The table that follows gathers 11 tantalum-doped crystals together with their density of states near the Fermi level and distance to the site's neighbours. The values are not measured but calculated, with r2SCAN as implemented in the unnamed code.

<table>
<tr><th>crystal</th><th>crystal structure</th><th>defect</th><th>DOS within 0.4 eV of the Fermi level (states/eV per atom)</th><th>mean distance to neighbours (Å)</th></tr>
<tr><td>NbSiC2</td><td>P3m1</td><td>Ta-doped, cell of 32 atoms</td><td>0.24</td><td>2.0594</td></tr>
<tr><td>Hf2CO</td><td>R-3m</td><td>Ta-doped, cell of 28 atoms</td><td>0.27</td><td>2.2918</td></tr>
<tr><td>WN</td><td>P6_3/mmc</td><td>Ta-doped, cell of 32 atoms</td><td>0.31</td><td>2.2493</td></tr>
<tr><td>IrO2</td><td>P4_2/mnm</td><td>Ta-doped, cell of 24 atoms</td><td>0.40</td><td>1.9773</td></tr>
<tr><td>AuSn</td><td>NiAs type</td><td>Ta-doped, cell of 32 atoms</td><td>0.40</td><td>2.7427</td></tr>
<tr><td>HfTi4N5</td><td>R-3m</td><td>Ta-doped, cell of 40 atoms</td><td>0.41</td><td>2.1949</td></tr>
<tr><td>Cu</td><td>fcc</td><td>Ta-doped, cell of 27 atoms</td><td>0.42</td><td>2.5861</td></tr>
<tr><td>Zr5Ge3</td><td>P6_3/mcm</td><td>Ta-doped, cell of 32 atoms</td><td>0.53</td><td>3.2231</td></tr>
<tr><td>Ti4Si3Ge</td><td>Fmmm</td><td>Ta-doped, cell of 32 atoms</td><td>0.56</td><td>2.7881</td></tr>
<tr><td>NbIr</td><td>P4/mmm</td><td>Ta-doped, cell of 32 atoms</td><td>0.79</td><td>2.8268</td></tr>
<tr><td>ThIr2</td><td>cubic Laves</td><td>Ta-doped, cell of 24 atoms</td><td>0.83</td><td>3.1206</td></tr>
</table>

Of the crystals in the table, Ta-doped ThIr2 has the highest density of states near the Fermi level, 0.83 states/eV per atom, and Ta-doped NbSiC2 the lowest, 0.24 states/eV per atom. I find that density of states near the Fermi level and distance to the site's neighbours tend to rise together: where the density of states near the Fermi level is higher, the distance to the site's neighbours is usually larger as well. A counterexample: Ta-doped IrO2 (density of states near the Fermi level 0.40 states/eV per atom, distance to the site's neighbours 1.9773 Å) and Ta-doped Hf2CO (density of states near the Fermi level 0.27 states/eV per atom, distance to the site's neighbours 2.2918 Å). The density of states near the Fermi level of Ta-doped IrO2 is higher, yet its distance to the site's neighbours is smaller. Averaged over the 3 crystals that contain iridium, the density of states near the Fermi level is 0.67 states/eV per atom. For the remaining crystals the mean is 0.39 states/eV per atom.